### Computed band gap and electron affinity for films with (110) faces

Listed below are the band gap and electron affinity of 8 films with (110) faces, as calculated with PBE0@PBE in GPAW 26.7.0. The calculations were carried out on structures that had already been relaxed with PBE.

```
crystal	crystal structure	film	band gap (eV)	electron affinity (eV)
Rb2K3Cl5(110)	–	11 Å, Rb at the surface	6.2	0.7
LaNO4(110)	I4_1/amd	10.0 Å	6.1	1.8
Pb6Te2SeS3(110)	P2/m	7.6 Å	1.9	3.8
CaO(110)	rock salt	13.7 Å	4.4	0.9
BN(110)	zinc blende	6.4 Å	4.4	3.5
AlP(110)	zinc blende	9.7 Å	2.3	4.2
SiO2(110)	I-42d	10.7 Å	6.3	3.7
BP(110)	–	11 Å, P at the surface	1.7	4.6
```

Crystals with a larger electron affinity tend to have a smaller band gap. One deviation is seen for SiO2(110) compared with CaO(110): the electron affinity is larger for SiO2(110) (3.7 eV) than for CaO(110) (0.9 eV), whereas the band gap of SiO2(110) (6.3 eV) is larger than that of CaO(110) (4.4 eV).